We have now calculated the density of states near the Fermi level and work function for 8 films with (11-20) faces, using WC in SIESTA, and the results are collected in the table. All geometries come from an earlier relaxation with r2SCAN.

| crystal | crystal structure | film | DOS within 0.2 eV of the Fermi level (states/eV per atom) | work function (eV) |
|---|---|---|---|---|
| Ca2N(11-20) | R-3m | 3.6 Å | 0.273 | 0.78 |
| Lu(11-20) | hcp | 8.6 Å | 1.891 | 2.44 |
| TiMoC2(11-20) | R-3m | 7.6 Å | 0.576 | 3.88 |
| TaNbC2(11-20) | R-3m | 4.7 Å | 0.566 | 3.94 |
| TiSe(11-20) | NiAs type | 6.7 Å | 0.752 | 3.99 |
| CuAg(11-20) | R-3m | 5.5 Å | 0.388 | 4.16 |
| AlCu(11-20) | R-3m | 4.1 Å | 0.615 | 4.33 |
| Al3NiPt(11-20) | P3m1 | 8.2 Å | 0.337 | 4.59 |

Put side by side, the work function and density of states near the Fermi level values show no clear pattern. The density of states near the Fermi level ranges from 0.273 states/eV per atom for Ca2N(11-20) up to 1.891 states/eV per atom for Lu(11-20).